Listed here are 14 crystals of space group R3 together with their mean nearest-neighbour distance and minimum direct gap. The values were computed with PBEsol in VASP 6.6.1.

```
crystal       mean nearest-neighbour distance (Å)  minimum direct gap (eV)
Ga2InP3                                    2.3822                     0.91
Mg2HfTiO6                                  1.9658                     3.83
Mg2Ge2N3Cl3                                2.0979                     1.84
Sc3Al2GaN6                                 1.9481                     2.84
Cu6Hg3As4S12                               2.3014                     0.37
AlB5N6                                     1.5902                     5.42
Li2BiAsO6                                  1.9264                     1.78
ZnCdGe2O6                                  1.9314                     2.04
TiZn2SiO6                                  1.8468                     2.81
ZrTiZn2O6                                  1.9173                     2.79
Ag6SbPSe6                                  2.5012                     1.07
MgTi2ZnO6                                  1.8910                     3.17
Na2VBiO6                                   1.9974                     1.15
Si3Sn                                      2.4149                     0.49
```

Of all entries, AlB5N6 has the largest minimum direct gap (5.42 eV) and Cu6Hg3As4S12 the smallest (0.37 eV). As a tendency, the crystals whose mean nearest-neighbour distance is larger show a smaller minimum direct gap. An exception is found in Mg2HfTiO6 and ZrTiZn2O6: the mean nearest-neighbour distance of Mg2HfTiO6 is larger (1.9658 Å against 1.9173 Å), but its minimum direct gap of 3.83 eV is larger than the 2.79 eV of ZrTiZn2O6. The tendency is broken by Ag6SbPSe6 and Cu6Hg3As4S12 as well. The mean nearest-neighbour distance is larger for Ag6SbPSe6 (2.5012 Å) than for Cu6Hg3As4S12 (2.3014 Å), while the minimum direct gap of Ag6SbPSe6 (1.07 eV) is larger than the minimum direct gap of Cu6Hg3As4S12 (0.37 eV). A nearly equal mean nearest-neighbour distance (1.9658 Å for Mg2HfTiO6, 1.9974 Å for Na2VBiO6) does not bring an equal minimum direct gap here: the values are 3.83 eV and 1.15 eV. The mean minimum direct gap is 3.37 eV among the 3 crystals that contain nitrogen and 1.86 eV among the remainder.